Below, 10 point defects in crystals that contain silicon are compared by their change in volume per atom, maximum gap near the Fermi level and distance to the site's neighbours. Every entry is a calculated result, obtained with PBE in GPAW.

| crystal | crystal structure | defect | change in volume (%) | max. gap near the Fermi level (eV) | mean distance to neighbours (Å) |
|---|---|---|---|---|---|
| Si4SnC5 | I-4m2 | P-doped, cell of 50 atoms | 2.1 | 1.026 | 2.2022 |
| Si5Ge3 | Cm | Bi-doped, cell of 32 atoms | 1.9 | 0.386 | 2.6916 |
| SiPbC2 | R3m | In-doped, −1% biaxial strain in the (0001) plane, cell of 28 atoms | 0.1 | 0.555 | 2.1872 |
| Si4GeC5 | I-4m2 | Ga-doped, cell of 50 atoms | 0.3 | 1.319 | 2.0361 |
| Si5Ge | C2/m | Al-doped, cell of 24 atoms | 0.5 | 0.334 | 2.4448 |
| Si9Ge5 | C2 | 5.56% Mg | 1.8 | 0.346 | 2.5861 |
| VCoSi | half-Heusler | 12.5% Ti | 1.0 | 0.548 | 2.4047 |
| Si2GeC3 | P3m1 | 25% Al | 2.9 | 1.317 | 2.0106 |
| YNbSi2O8 | I-4 | B-doped, cell of 24 atoms | −2.1 | 2.284 | 1.5138 |
| Si3N4 | P31c | Ce-doped, cell of 28 atoms | 6.2 | 1.748 | 2.1652 |

The table shows a tendency for the distance to the site's neighbours to decrease as the maximum gap near the Fermi level increases. The tendency does not hold for Bi-doped Si5Ge3 and Al-doped Si5Ge. Of the two, Bi-doped Si5Ge3 has the larger maximum gap near the Fermi level, at 0.386 eV compared with 0.334 eV. Its distance to the site's neighbours, however, is larger: 2.6916 Å compared with 2.4448 Å. Ce-doped Si3N4 and Si2GeC3 with 25% Al likewise do not follow the tendency. With 1.748 eV, Ce-doped Si3N4 has a larger maximum gap near the Fermi level than Si2GeC3 with 25% Al, which reaches 1.317 eV. The distance to the site's neighbours of Ce-doped Si3N4 is nonetheless larger, at 2.1652 Å against 2.0106 Å. The maximum gap near the Fermi level ranges from 0.334 eV for Al-doped Si5Ge to 2.284 eV for B-doped YNbSi2O8.